Results for point defects in crystals that contain tellurium: maximum atomic spin moment and gap between filled and empty levels

The table lists the maximum atomic spin moment and gap between filled and empty levels of 10 point defects in crystals that contain tellurium, calculated with HSE06 in VASP. Before these calculations, the structures had been relaxed with PBEsol.

| crystal | crystal structure | defect | max. spin moment of an atom (μB) | gap between filled and empty levels (eV) |
|---|---|---|---|---|
| SrGa2Te2Se2 | Cccm | Ga vacancy, cell of 27 atoms | 0.2 | 0.00 |
| MnCd4Te5 | I-4 | Te vacancy (next to 4 Cd), cell of 29 atoms | 4.5 | 2.03 |
| ZnCdTe2 | I-42d | Zn vacancy, cell of 31 atoms | 0.2 | 0.00 |
| SrBi2Te4 | – | Bi vacancy, sheet, cell of 27 atoms | 0.5 | 0.88 |
| WTe2 | – | W-on-Te antisite, sheet, cell of 36 atoms | 1.1 | 0.38 |
| CdHgTeS | P3m1 | S-on-Cd antisite, cell of 36 atoms | 0.5 | 0.22 |
| CdTe | zinc blende | In-doped, cell of 32 atoms | 0.1 | 0.00 |
| Al4Te2SeS | – | As-doped, sheet, cell of 32 atoms | 0.3 | 0.71 |
| ZnTe | wurtzite | Ga-doped, cell of 36 atoms | 0.2 | 0.00 |
| InTe | – | Sn-doped, sheet, cell of 36 atoms | 0.1 | 0.33 |

There is a general trend in the table. When the gap between filled and empty levels is larger, the maximum atomic spin moment is in most cases larger as well. The trend does not hold for Sn-doped InTe and the Ga vacancy in SrGa2Te2Se2. Although Sn-doped InTe has the larger gap between filled and empty levels, 0.33 eV compared with 0.00 eV, its maximum atomic spin moment of 0.1 μB is smaller than that of the Ga vacancy in SrGa2Te2Se2, 0.2 μB.